The maximum atomic spin moments shown in the table for 13 crystals of four elements are not measured but computed, using r2SCAN as implemented in VASP. It should be kept in mind that the geometries come from a prior relaxation with PBE+U. The column for mean atomic mass stands apart from the rest, because it is determined by the formula rather than obtained from the calculations. Calculations like these leave open whether every crystal listed here can be made. Some of them exist only on paper.

```
crystal              mean atomic mass (u)  max. spin moment of an atom (μB)
Ba2VGe2O8 (P4bm)                     46.1                               1.0
Na13Ni2AgO9 (P3)                     26.7                               1.6
KNiHg3F9 (P-6c2)                     62.2                               1.8
VAgAs2O7 (P-1)                       38.2                               1.9
CaV2SiO6 (C2)                        26.6                               2.0
MgCrNiO4 (Pmmn)                      28.4                               2.7
V3CrO6F2 (Amm2)                      28.2                               2.9
Ba2NaFe3O6 (Fmmm)                    46.8                               3.5
Zn3FeGe2O8 (P2_1/c)                  37.5                               3.7
Rb2NaMnF6 (I4/mmm)                   36.3                               3.7
Ba2MnAlO5 (Imma)                     48.5                               3.9
ScV3FeO8 (Cmc2_1)                    29.4                               3.9
CsFeGeO4 (P6_3)                      46.5                               4.0
```

For this set of crystals, the mean atomic mass and the maximum atomic spin moment vary largely independently of one another. The maximum atomic spin moment ranges from 1.0 μB for Ba2VGe2O8 up to 4.0 μB for CsFeGeO4, so these two crystals mark the smallest and the largest maximum atomic spin moment in the table.